Each row gives the defect formation energy and maximum gap near the Fermi level of one of 13 point defects in crystals that contain indium, as calculated with PBEsol in Quantum ESPRESSO 7.5.

| crystal | crystal structure | defect | defect formation energy (eV) | max. gap near the Fermi level (eV) |
|---|---|---|---|---|
| TaInO4 | P2/c | In-on-Ta antisite, cell of 24 atoms | 9.194 | 3.427 |
| AlGa6InN8 | Pm | In interstitial, cell of 33 atoms | 9.122 | 0.800 |
| InAlN2 | P3m1 | In vacancy, cell of 35 atoms | 6.462 | 1.111 |
| MgGaInO4 | R3m | O vacancy (next to 3 In and 1 Mg), cell of 27 atoms | 4.576 | 1.066 |
| Al6GaInN8 | Pm | N vacancy (site 1 of 8), cell of 31 atoms | 4.480 | 1.758 |
| Ga2InP3 | Cmc2_1 | In vacancy, cell of 23 atoms | 3.807 | 0.924 |
| YSc2InN4 | R3m | In-on-Y antisite, cell of 32 atoms | 3.799 | 0.836 |
| KInTe2 | I4/mcm | In vacancy, cell of 31 atoms | 3.454 | 1.026 |
| ScGa2InO6 | R3 | O interstitial, cell of 41 atoms | 1.854 | 2.476 |
| AlGaInN3 | P3m1 | H interstitial, cell of 25 atoms | 1.716 | 0.687 |
| Y3InN4 | Cmmm | O interstitial, cell of 33 atoms | -0.368 | 0.837 |
| AlInCdO4 | R3m | Al-on-In antisite, cell of 28 atoms | -2.626 | 0.968 |
| AlGaIn2O6 | P-6m2 | Al-on-In antisite, cell of 40 atoms | -2.959 | 1.683 |

Maximum gap near the Fermi level does not follow defect formation energy in any clear way across these crystals. The defect formation energy hardly separates the In-on-Ta antisite in TaInO4 (9.194 eV) from the In interstitial in AlGa6InN8 (9.122 eV). Their maximum gap near the Fermi level does: 3.427 eV against 0.800 eV. The mean maximum gap near the Fermi level is 1.924 eV among the 5 crystals that contain oxygen and 0.997 eV among the rest. Defect energies: neutral defects, with atoms exchanged with the pure elements.